Computed maximum atomic spin moment and gap between filled and empty levels for a set of point defects in crystals that contain oxygen

For 8 point defects in crystals that contain oxygen I computed the maximum atomic spin moment and gap between filled and empty levels with BLYP in SIESTA 5.4.2. The table gives the results. Before these calculations, the structures were relaxed with HSE06.

```
crystal    crystal structure                      defect  max. spin moment of an atom (μB)  gap between filled and empty levels (eV)
TaBiO4                   P-1  Hf-doped, cell of 24 atoms                               0.2                                     0.000
BaAl2O4               P6_322                      25% Pb                               0.2                                     0.000
SnO2                    Pbcn  Cd-doped, cell of 24 atoms                               0.3                                     0.000
Si2N2O                Cmc2_1  Cd-doped, cell of 40 atoms                               0.6                                     0.033
Ni2SiO4               spinel  Pt-doped, cell of 28 atoms                               1.6                                     0.042
ZrO2                  P2_1/c                    6.25% Ru                               1.4                                     0.193
Ba2LaNbO6               C2/m   P-doped, cell of 40 atoms                               0.6                                     0.328
MgTi2O5                 Cmcm   V-doped, cell of 48 atoms                               0.9                                     0.679
```

Crystals with a larger gap between filled and empty levels mostly have a larger maximum atomic spin moment as well. Compared with Pt-doped Ni2SiO4, P-doped Ba2LaNbO6 has a larger gap between filled and empty levels (0.328 eV against 0.042 eV) and still a maximum atomic spin moment that is smaller (0.6 μB against 1.6 μB).